For 9 crystals of two elements, we calculated the density and volume per atom with PBEsol+D4, using the unnamed code. The results are collected in the table that follows. Only the mean atomic mass does not come from the calculations, since it is determined by the formula.

```
crystal             mean atomic mass (u)  density (g/cm³)  volume per atom (Å³)
MgB2 (P6/mmm)                      15.31              2.7                   9.3
SiC (P6_3mc)                       20.05              3.3                  10.2
ScAl3 (Cu3Au type)                 31.48              3.2                  16.5
TiO (NiAs type)                    31.93              5.7                   9.3
Al3Cu2 (P-3m1)                     41.61              4.9                  14.2
HfO2 (P4_2/nmc)                    70.16             10.7                  10.9
Hf2Si (I4/mcm)                    128.35             11.8                  18.0
Ta2Si (I4/mcm)                    129.99             13.8                  15.7
HgTe (I-4m2)                      164.09             10.5                  25.9
```

- As a rule of thumb, the volume per atom follows the mean atomic mass here. A crystal whose mean atomic mass is higher mostly has a volume per atom that is larger.
- The tendency does not hold everywhere. Compared with ScAl3, HfO2 has a higher mean atomic mass (70.16 u against 31.48 u) but a smaller volume per atom (10.9 Å³ against 16.5 Å³).
- Compare ScAl3 and TiO. Their mean atomic mass hardly differs, at 31.48 u and 31.93 u, while their volume per atom is clearly apart, at 16.5 Å³ and 9.3 Å³.